The table below lists the surface energy and band gap of 9 films with (10-10) faces that contain oxygen, all calculated with r2SCAN in the unnamed code.

| crystal | crystal structure | film | surface energy (J/m²) | band gap (eV) |
|---|---|---|---|---|
| AlAgO2(10-10) | R-3m | 4.2 Å | 2.5 | 0.0 |
| CdO(10-10) | wurtzite | 6.3 Å | 0.9 | 0.9 |
| CrAg2O2(10-10) | P-3m1 | 7.6 Å | 1.2 | 0.0 |
| Mg2Zn3CdO6(10-10) | P31m | 14.9 Å | 1.3 | 1.9 |
| CoPdO2(10-10) | R-3m | 6.6 Å | 2.4 | 0.0 |
| AlInO3(10-10) | P6_3/mmc | 8.5 Å | 1.1 | 2.0 |
| MgZn3Cd2O6(10-10) | P31m | 15.3 Å | 0.9 | 1.4 |
| MgCdO2(10-10) | R-3m | 3.6 Å | 1.6 | 0.8 |
| GaCuO2(10-10) | R-3m | 4.3 Å | 2.0 | 0.0 |

Crystals with a larger band gap mostly show a lower surface energy, although not every pair need follow this. Compare Mg2Zn3CdO6(10-10) and CdO(10-10). Mg2Zn3CdO6(10-10) has the larger band gap, 1.9 eV against 0.9 eV, yet the surface energy of Mg2Zn3CdO6(10-10), at 1.3 J/m², is higher than the 0.9 J/m² of CdO(10-10). Another case runs against the tendency as well. Although the band gap of MgCdO2(10-10) (0.8 eV) is larger than that of CrAg2O2(10-10) (0.0 eV), the surface energy of MgCdO2(10-10) is higher than that of CrAg2O2(10-10), with 1.6 J/m² against 1.2 J/m².